Point defects in crystals that contain sulfur: distance to the site's neighbours and change in volume per atom

Below are 15 point defects in crystals that contain sulfur. The distance to the site's neighbours and change in volume per atom shown for them are r2SCAN+D3(BJ) results from VASP.

\begin{tabular}{lrrrr}
\hline
crystal & crystal structure & defect & mean distance to neighbours (Å) & change in volume (\%) \\
\hline
Bi2S3 & R-3m & 16.7\% Sb & 2.990 & 2.9 \\
Hf2TeSeS2 & Pm & Y-doped, cell of 24 atoms & 2.837 & 1.9 \\
Sn2SeS3 & P3m1 & Cl-doped, cell of 36 atoms & 2.766 & 0.4 \\
W4Se3S5 & Cm & 25\% Sb & 2.648 & 6.8 \\
Ga4Se3S & Pm & Br-doped, cell of 32 atoms & 2.637 & 0.0 \\
ZrS2 & CdI2 type & P-doped, cell of 27 atoms & 2.583 & -1.4 \\
GeSeS & P-3m1 & In-doped, cell of 24 atoms & 2.568 & 1.0 \\
WMoSe2S2 & P3m1 & Sc-doped, cell of 24 atoms & 2.548 & 2.3 \\
SiS2 & CdI2 type & In-doped, cell of 27 atoms & 2.521 & 3.5 \\
TaS2 & P6\_3/mmc & P-doped, cell of 24 atoms & 2.451 & -0.8 \\
ZrMoS4 & P-6m2 & P-doped, cell of 24 atoms & 2.440 & -0.4 \\
PtS2 & CdI2 type & 25\% V & 2.395 & -1.6 \\
W2TeSe2S & P3m1 & 12.5\% P & 2.372 & -0.9 \\
Sb2S3 & C2/m & Ge-doped, cell of 30 atoms & 2.371 & -2.7 \\
HgS & P3\_221 & Ga-doped, cell of 24 atoms & 2.270 & -3.5 \\
\hline
\end{tabular}

Bi2S3 with 16.7% Sb has the largest distance to the site's neighbours here, 2.990 Å. Ga-doped HgS has the smallest, 2.270 Å. Now compare the distance to the site's neighbours with the change in volume per atom. Crystals whose distance to the site's neighbours is larger mostly have a larger change in volume per atom too. This is a tendency, not a strict rule. Not every pair follows this. For Cl-doped Sn2SeS3, the distance to the site's neighbours is 2.766 Å, above the 2.521 Å of In-doped SiS2. But the change in volume per atom of Cl-doped Sn2SeS3 is 0.4 %, which is smaller than the 3.5 % of In-doped SiS2. Br-doped Ga4Se3S and Sc-doped WMoSe2S2 are another case. Compare the distance to the site's neighbours first: 2.637 Å for Br-doped Ga4Se3S and 2.548 Å for Sc-doped WMoSe2S2. So Br-doped Ga4Se3S has the larger distance to the site's neighbours. Now the change in volume per atom: 0.0 % for Br-doped Ga4Se3S and 2.3 % for Sc-doped WMoSe2S2. So the change in volume per atom of Br-doped Ga4Se3S is smaller, which goes against the tendency.